Point defects in crystals that contain aluminium compared by distance to the site's neighbours and change in volume per atom

Calculated with SevenNet-l3i5 in SevenNet 0.13.0, the distance to the site's neighbours and change in volume per atom of 15 point defects in crystals that contain aluminium are collected in the table below.

| crystal | crystal structure | defect | mean distance to neighbours (Å) | change in volume (%) |
|---|---|---|---|---|
| Sc3Al | P6_3/mmc | 16.7% Y | 3.2062 | 4.731 |
| Al3AsN2 | Imm2 | Te-doped, cell of 30 atoms | 2.6734 | 2.215 |
| Al3InN4 | Pm | 25% C | 2.0354 | 1.969 |
| Ga3AlN4 | P3m1 | 12.5% C | 1.9964 | 1.644 |
| TiAl3 | I4/mmm | Zr-doped, cell of 36 atoms | 2.8981 | 1.209 |
| Al2GaInO6 | Cm | Si-doped, cell of 30 atoms | 1.6627 | 1.117 |
| Al6C3N2 | R-3m | O-doped, cell of 33 atoms | 2.1008 | 0.898 |
| Al3AsP2 | I-4m2 | Ti-doped, cell of 30 atoms | 2.4242 | 0.478 |
| Ti4NbAl2C3 | R3m | B-doped, cell of 40 atoms | 2.2192 | 0.385 |
| AlCuTe2 | I-42d | Ga-doped, cell of 32 atoms | 2.6733 | 0.073 |
| NbAl6Mo | P4/mmm | Ge-doped, cell of 32 atoms | 2.7798 | 0.058 |
| AlN | rock salt | Mg-doped, cell of 54 atoms | 2.0972 | −0.226 |
| Al2Ir | P4/mmm | Fe-doped, cell of 24 atoms | 2.6521 | −1.023 |
| Al2CdS4 | I-4 | Au-doped, cell of 35 atoms | 2.5108 | −1.135 |
| AlInAsP | R3m | Zn-doped, cell of 28 atoms | 2.4392 | −1.821 |

Of all entries, Sc3Al with 16.7% Y has the largest distance to the site's neighbours at 3.2062 Å, while Si-doped Al2GaInO6 has the smallest at 1.6627 Å. In this set, knowing the distance to the site's neighbours of a crystal says little about its change in volume per atom. With a distance to the site's neighbours of 2.6734 Å for Te-doped Al3AsN2 and 2.6521 Å for Fe-doped Al2Ir, the two are close in distance to the site's neighbours. Their changes in volume per atom, 2.215 % and −1.023 %, are not.